For 10 crystals that contain oxygen, density, band gap and volume per atom were calculated with PBE using VASP. The results are given below. Mean atomic masses are derived from the formulas, not from the calculations.

\begin{tabular}{lrrrr}
\hline
crystal & density (g/cm³) & band gap (eV) & volume per atom (Å³) & mean atomic mass (u) \\
\hline
TlCuPb2O5 (P4/mmm) & 9.766 & 0.000 & 14.4 & 84.7 \\
CsOs2O6 (Fd-3m) & 7.454 & 0.000 & 15.1 & 67.7 \\
Rb2Hf2O5 (P4/mmm) & 6.685 & 1.947 & 16.8 & 67.5 \\
Mn3SnO (P-4m2) & 6.819 & 0.000 & 14.6 & 59.9 \\
Sr3MgPtO6 (R-3c) & 6.257 & 2.598 & 14.0 & 52.6 \\
LiWO3 (R-3c) & 7.405 & 0.000 & 10.7 & 47.8 \\
TiV2WO8 (P2/m) & 5.993 & 0.000 & 10.7 & 38.5 \\
CaZrO3 (I4/mcm) & 4.426 & 3.736 & 13.5 & 35.9 \\
SiS2O6 (P2\_1/c) & 2.742 & 5.210 & 12.7 & 20.9 \\
LiO2 (Fd-3m) & 1.319 & 0.000 & 16.3 & 13.0 \\
\hline
\end{tabular}

Mean atomic mass and density tend to move together here. Crystals with a higher mean atomic mass mostly show a higher density. Compared with LiWO3, Rb2Hf2O5 has a higher mean atomic mass (67.5 u against 47.8 u) but a lower density (6.685 g/cm³ against 7.405 g/cm³), contrary to the tendency. Although its atoms are heavier, Rb2Hf2O5 is less dense than LiWO3. This is because its atoms take up more room, 16.8 Å³ per atom against 10.7 Å³, and the difference in volume outweighs the difference in mass. Calculations of this type leave open whether these crystals can all be made. Some of them have so far existed only on paper.